For 12 crystals of space group P-3m1, the table gives shear modulus, basal-plane product of resistivity and mean free path, elastic constant C44 and Debye temperature. Everything in it was computed with PBEsol in the unnamed plane-wave code.

```
crystal   shear modulus (GPa)  basal-plane product of resistivity and mean free path (×10⁻¹⁶ Ω m²)  C44 (GPa)  elastic Debye temperature (K)
Ta2NbC3                 227.8                                                                7.309      269.3                            636
Ta2VC3                  218.8                                                                8.787      253.0                            645
Hf2TiC2N                200.2                                                               12.414      208.2                            628
TaMo2                   106.5                                                                7.649      122.3                            380
TaNbC                   115.5                                                               27.419       89.2                            440
Nb2Mo                    56.6                                                                5.589       78.7                            324
InCu2Au                  21.8                                                                7.935       49.9                            185
Ti3Ni2                   33.0                                                               10.474       36.9                            326
CuAgGe2                  27.8                                                                7.812       34.0                            247
InAg2Au                  19.9                                                                8.691       30.5                            165
CdAg2Au                  28.9                                                               10.250       27.5                            197
In2Au2Sn                  9.4                                                                9.135       10.9                            111
```

TaNbC has the largest basal-plane product of resistivity and mean free path in the table (27.419 ×10⁻¹⁶ Ω m²), and Nb2Mo has the smallest basal-plane product of resistivity and mean free path (5.589 ×10⁻¹⁶ Ω m²). The elastic constant C44 and the basal-plane product of resistivity and mean free path don't appear to be related in any obvious way here. Taking the 4 crystals that contain carbon as one group, their mean basal-plane product of resistivity and mean free path is 13.982 ×10⁻¹⁶ Ω m², while the other crystals average 8.442 ×10⁻¹⁶ Ω m².